Results for crystals of three elements: band gap, effective electron mass and effective hole mass

So far I have finished 18 crystals of three elements. The table shows their band gap, effective electron mass and effective hole mass, all calculated with LDA in Quantum ESPRESSO. All structures were relaxed beforehand with PBE, and I kept them fixed for the calculations reported here.

```
crystal      structure  band gap (eV)  electron mass (mₑ)  hole mass (mₑ)
HfPtGe    half-Heusler          0.916                0.21            0.28
Al3AsP2           Pmm2          1.179                0.30            0.41
B3P2N           Cmc2_1          1.681                0.37            0.56
GaAlN2          Pmn2_1          2.785                0.25            0.61
TiPtGe    half-Heusler          0.839                0.55            0.63
B3PN2           Cmc2_1          2.941                0.39            0.73
TiPtSi    half-Heusler          0.859                0.52            0.75
TiSiC2            P3m1          0.680                0.86            0.77
ZrSiC2             R3m          0.952                0.49            0.78
PbZrO3          I4/mcm          2.087                0.31            0.80
Na3LiH4          Pm-3m          3.308                0.63            0.94
Hf3Ge3N8           P-6          1.345                0.32            1.28
SiCO4           C222_1          6.100                0.57            1.97
LiAlF4            R-3m          6.131                0.57            2.39
Cs2TeCl6         Fm-3m          2.645                0.68            2.55
SiGe3O8             C2          3.480                0.51            2.86
LiTlF4            R-3m          2.301                0.61            4.27
CaPbF4            R-3m          4.539                0.85            4.53
```

- Broadly, a crystal with a larger effective hole mass also has a larger effective electron mass in these results.
- The trend fails for SiGe3O8 and TiSiC2. SiGe3O8 leads in effective hole mass, 2.86 mₑ to 0.77 mₑ, and yet its effective electron mass of 0.51 mₑ is smaller than the 0.86 mₑ of TiSiC2.
- Hf3Ge3N8 and TiPtGe break the tendency as well. In my results Hf3Ge3N8 has the larger effective hole mass, 1.28 mₑ against 0.63 mₑ for TiPtGe, while its effective electron mass of 0.32 mₑ is smaller than the 0.55 mₑ I obtained for TiPtGe.
- Among these results, HfPtGe has the smallest effective electron mass (0.21 mₑ) and TiSiC2 the largest effective electron mass (0.86 mₑ).
- TiSiC2 and ZrSiC2 have nearly the same effective hole mass (0.77 mₑ and 0.78 mₑ), yet their effective electron mass differs clearly, at 0.86 mₑ against 0.49 mₑ.
- The mean effective electron mass differs between the two groups, at 0.33 mₑ for the 4 crystals that contain nitrogen and 0.55 mₑ for all others.